Calculated volume per atom and density of states at the Fermi level of crystals that contain selenium

This table holds calculated values for 9 crystals that contain selenium. It gives their volume per atom and density of states at the Fermi level. rVV10 in the unnamed code was used.

```
crystal,volume per atom (Å³),DOS at the Fermi level (states/eV per atom)
Cd4TeSeS2 (P4mm),25.374,0.1
Ti3Se2S4 (P-3m1),20.600,0.2
Cd4Se3S (P4/mmm),23.333,0.2
WSnSeS3 (P3m1),22.084,0.4
GeSe2 (CdI2 type),23.541,0.4
ReSnSeS3 (P3m1),22.065,0.4
V3Se2S4 (P-3m1),18.780,0.5
ReMoSe4 (P-6m2),21.314,0.6
Re2SeS3 (P3m1),18.945,0.8
```

Crystals with a higher density of states at the Fermi level mostly have a smaller volume per atom. Compare WSnSeS3 and Ti3Se2S4. WSnSeS3 has a higher density of states at the Fermi level, 0.4 states/eV per atom against 0.2 states/eV per atom. Yet its volume per atom is larger, 22.084 Å³ against 20.600 Å³.